Computed minimum optical phonon frequency, lattice parameter c and c-axis Drude plasma energy for a set of crystals of the WC type

The following table gives calculated values for the minimum optical phonon frequency, lattice parameter c and c-axis Drude plasma energy of 14 crystals of the WC type. The calculations were carried out in VASP with PBE.

| crystal | min. optical phonon at Γ (cm⁻¹) | c (Å) | c-axis Drude plasma energy (eV) |
|---|---|---|---|
| WN | 448.32 | 2.91 | 8.67 |
| MoN | 477.28 | 2.85 | 8.36 |
| AlCu | 169.05 | 4.08 | 6.40 |
| MoP | 392.14 | 3.19 | 5.95 |
| CoRh | 149.06 | 4.20 | 5.57 |
| CoCu | 114.63 | 4.26 | 5.56 |
| NbC | 480.80 | 2.88 | 4.98 |
| WGe | 212.28 | 3.61 | 4.43 |
| NiCu | 113.64 | 4.17 | 4.42 |
| WSi | 324.12 | 3.51 | 4.40 |
| MoC | 517.79 | 2.83 | 3.78 |
| LiPd | 187.25 | 4.16 | 3.37 |
| NbP | 324.65 | 3.34 | 2.59 |
| NbN | 505.12 | 2.88 | 1.33 |

We find no clear connection between minimum optical phonon frequency and c-axis Drude plasma energy among these crystals.